Calculated values of maximum atomic spin moment, lattice parameter a and product of resistivity and mean free path are given for 6 crystals of the Cu3Au type. The calculations used PBE in VASP 6.6.1.

```
crystal  max. spin moment of an atom (μB)  a (Å)  resistivity × mean free path (×10⁻¹⁶ Ω m²)
FePd3                                3.30   3.89                                       12.25
MnPt3                                3.81   3.93                                        7.72
Co3Au                                1.75   3.70                                        6.57
Ni3Cu                                0.49   3.54                                        6.55
Co3Tc                                0.52   3.57                                        5.43
Co3Ir                                1.60   3.62                                        4.83
```

Without exception, ranking the crystals by lattice parameter a gives the same sequence as ranking them by maximum atomic spin moment. The lattice parameter a of MnPt3 is the largest in the table, at 3.93 Å, and that of Ni3Cu the smallest, at 3.54 Å.